### Crystals that contain nitrogen: band gaps

We calculate the band gaps of 8 crystals that contain nitrogen. We use r2SCAN and run the calculations in VASP. The table below shows the results. The geometries are those relaxed with PBEsol, not with the method used for the values. The column of mean atomic mass needs no calculation. The formula determines it.

```
crystal     structure  mean atomic mass (u)  band gap (eV)
TaN         NiAs type                 97.48            0.0
HfCrWN3          P3m1                 76.06            0.0
Hf2SiN4          Imma                 63.01            1.5
NbN            I4_1md                 53.46            0.5
ZrNb3N4         Pm-3m                 53.25            0.0
Ta3B3N8           P-6                 49.10            1.6
SiGe3Sn2N8       C2/m                 42.53            1.4
ScAl3N4         Pm-3m                 22.74            2.6
```

As a rule, a larger band gap comes with a lower mean atomic mass. The rule is a tendency, not a law. An exception is Hf2SiN4 against ZrNb3N4: Hf2SiN4 has the larger band gap of the two (1.5 eV against 0.0 eV), yet its mean atomic mass of 63.01 u is higher than that of ZrNb3N4 (53.25 u).